The table lists the minimum direct gaps of 7 crystals with the wurtzite structure, which we calculate with WC in GPAW. Before these calculations, we relax the crystal structures with r2SCAN. The formula alone fixes the mean atomic mass, so the calculations do not affect it.

| crystal | minimum direct gap (eV) | mean atomic mass (u) |
|---|---|---|
| GaAs | 0.419 | 72.3 |
| CdSe | 0.456 | 95.7 |
| ZnO | 0.686 | 40.7 |
| BAs | 2.229 | 42.9 |
| MgS | 3.203 | 28.2 |
| SiC | 3.883 | 20.0 |
| BeO | 7.514 | 12.5 |

Of all entries, BeO has the largest minimum direct gap, at 7.514 eV, and GaAs has the smallest, at 0.419 eV. Where the mean atomic mass is higher, the minimum direct gap is usually smaller. One exception involves CdSe and GaAs. The mean atomic mass of CdSe is higher (95.7 u against 72.3 u), but its minimum direct gap is larger (0.456 eV against 0.419 eV).